**Computed ionisation energy, minimum direct gap and electron affinity for films with (110) faces**

We computed the ionisation energy, minimum direct gap and electron affinity of 8 films with (110) faces at the PBE+D3(BJ) level in GPAW 26.7.0, and the table gathers the values. All structures were taken from an earlier relaxation with PBEsol.

| crystal | crystal structure | film | ionisation energy (eV) | minimum direct gap (eV) | electron affinity (eV) |
|---|---|---|---|---|---|
| KF(110) | rock salt | 20.6 Å | 5.610 | 4.7 | 0.9 |
| CsCl(110) | CsCl type | 23.0 Å | 5.422 | 4.5 | 0.9 |
| NaI(110) | rock salt | 4.5 Å | 5.801 | 3.5 | 2.3 |
| C(110) | diamond | 7.5 Å, H-capped | 3.204 | 2.2 | 1.1 |
| CsKS(110) | half-Heusler | 5.5 Å | 3.036 | 1.7 | 1.3 |
| SiO2(110) | C222_1 | 13.0 Å | 6.433 | 1.7 | 4.7 |
| GeO2(110) | rutile | 12.5 Å | 7.776 | 1.4 | 6.4 |
| AlN(110) | rock salt | 8.6 Å | 4.537 | 1.1 | 3.5 |

As a rule, though not a strict one, the electron affinity decreases as the minimum direct gap increases. Compare NaI(110) and C(110). NaI(110) has the larger minimum direct gap, 3.5 eV against 2.2 eV, yet the electron affinity of NaI(110), at 2.3 eV, is larger than the 1.1 eV of C(110).